## Table: mean nearest-neighbour distances of crystals that contain ruthenium

The table below lists the mean nearest-neighbour distances of 16 crystals that contain ruthenium, calculated with PBE in GPAW. The mean atomic mass needs no calculation, since it follows from the formula alone.

| crystal | structure | mean atomic mass (u) | mean nearest-neighbour distance (Å) |
|---|---|---|---|
| BaRu2P2 | I4/mmm | 80 | 2.56 |
| NiRu2Si6 | P-3m1 | 48 | 2.41 |
| La3Ru8B6 | Fmmm | 76 | 2.34 |
| AlRu | CsCl type | 64 | 2.60 |
| Cu2Ru | antifluorite | 76 | 2.49 |
| SrRuO3 | cubic perovskite | 47 | 2.15 |
| Ru2Mo2CN3 | P3m1 | 56 | 2.05 |
| RuWO4 | Pmmm | 58 | 1.97 |
| Mn3FeRu2As3 | Amm2 | 72 | 2.48 |
| RuB2 | Fddd | 41 | 2.03 |
| Ti2Ru | antifluorite | 66 | 2.60 |
| TaRuGe | P4/nmm | 118 | 2.63 |
| RhRu | P2/m | 102 | 2.68 |
| TaRu3 | R-3m | 121 | 2.70 |
| CeRu2Si2 | I4/mmm | 80 | 2.56 |
| Ag2Ru | antifluorite | 106 | 2.70 |

There is a general tendency for the mean atomic mass to rise with the mean nearest-neighbour distance: a larger mean nearest-neighbour distance mostly goes with a higher mean atomic mass. Compare AlRu with La3Ru8B6: AlRu has the larger mean nearest-neighbour distance (2.60 Å against 2.34 Å) but the lower mean atomic mass (64 u against 76 u).